# Results for crystals of space group Cmcm: band gap and effective electron mass

We calculated the band gap and effective electron mass of 15 crystals of space group Cmcm with PBE, using CP2K 2026.2. The results are collected in the table. We took the crystal structures from an earlier relaxation with r2SCAN. One column, the mean atomic mass, comes from the formula rather than from the calculations.

| crystal | band gap (eV) | electron mass (mₑ) | mean atomic mass (u) |
|---|---|---|---|
| BaCaZr2O6 | 3.5 | 0.64 | 46 |
| BaZr2SnO6 | 2.5 | 0.62 | 53 |
| CrAsO4 | 0.7 | 0.75 | 32 |
| BaZr2PbO6 | 3.0 | 0.63 | 62 |
| VCrO4 | 0.8 | 2.04 | 28 |
| CsCu2Cl3 | 1.8 | 0.41 | 61 |
| K2SeOF4 | 5.2 | 2.46 | 31 |
| HfAl2O5 | 5.3 | 0.45 | 39 |
| WO3 | 1.4 | 0.38 | 58 |
| K2TeOF4 | 4.8 | 1.53 | 37 |
| CrPO4 | 1.0 | 1.09 | 24 |
| BaSrZr2O6 | 3.5 | 0.58 | 50 |
| NbCrO4 | 1.1 | 0.83 | 35 |
| CsCu2I3 | 2.0 | 0.27 | 107 |
| CaHf2O5 | 4.9 | 1.91 | 60 |

No crystal in the table exceeds the effective electron mass of K2SeOF4, which is 2.46 mₑ, and none falls below that of CsCu2I3, which is 0.27 mₑ. In most cases, the crystals with a higher mean atomic mass are those with a smaller effective electron mass. One exception is CaHf2O5. Its mean atomic mass is higher than that of HfAl2O5 (60 u against 39 u), and still its effective electron mass, at 1.91 mₑ, is larger than that of HfAl2O5, at 0.45 mₑ. The mean atomic mass hardly differs between CsCu2Cl3 (61 u) and CaHf2O5 (60 u), while the effective electron mass does: 0.41 mₑ for CsCu2Cl3, 1.91 mₑ for CaHf2O5.